Listed below are 10 crystals that contain indium together with their volume per atom, maximum zone-centre phonon frequency without LO shift, band gap and density. All values were calculated with HISS using the unnamed plane-wave code.

| crystal | structure | volume per atom (Å³) | max. phonon at Γ, no LO shift (cm⁻¹) | band gap (eV) | density (g/cm³) |
|---|---|---|---|---|---|
| In3BN4 | P-43m | 12.135 | 728.28 | 1.6 | 7.0 |
| AlIn3N4 | P-43m | 13.745 | 677.85 | 2.4 | 6.5 |
| ScIn3N4 | P-43m | 14.915 | 652.09 | 2.8 | 6.2 |
| Y3InO | Pm-3m | 21.636 | 389.67 | 0.0 | 6.1 |
| Zr3In | I4/mmm | 22.645 | 221.12 | 0.0 | 7.1 |
| AgInTe2 | I-42d | 33.736 | 172.04 | 1.4 | 5.9 |
| In2Rh | antifluorite | 20.759 | 168.01 | 0.0 | 8.9 |
| In2Pd | antifluorite | 21.629 | 153.20 | 0.0 | 8.6 |
| In2Ag | antifluorite | 24.324 | 128.08 | 0.0 | 7.7 |
| In2Au | antifluorite | 23.417 | 122.13 | 0.0 | 10.1 |

In general, the band gap is larger where the maximum zone-centre phonon frequency without LO shift is higher. In3BN4 and ScIn3N4 go against this. Although the maximum zone-centre phonon frequency without LO shift of In3BN4 (728.28 cm⁻¹) is higher than that of ScIn3N4 (652.09 cm⁻¹), a smaller band gap is obtained for In3BN4: 1.6 eV against 2.8 eV. The mean maximum zone-centre phonon frequency without LO shift is 686.07 cm⁻¹ for the 3 crystals that contain nitrogen and 193.46 cm⁻¹ for all others.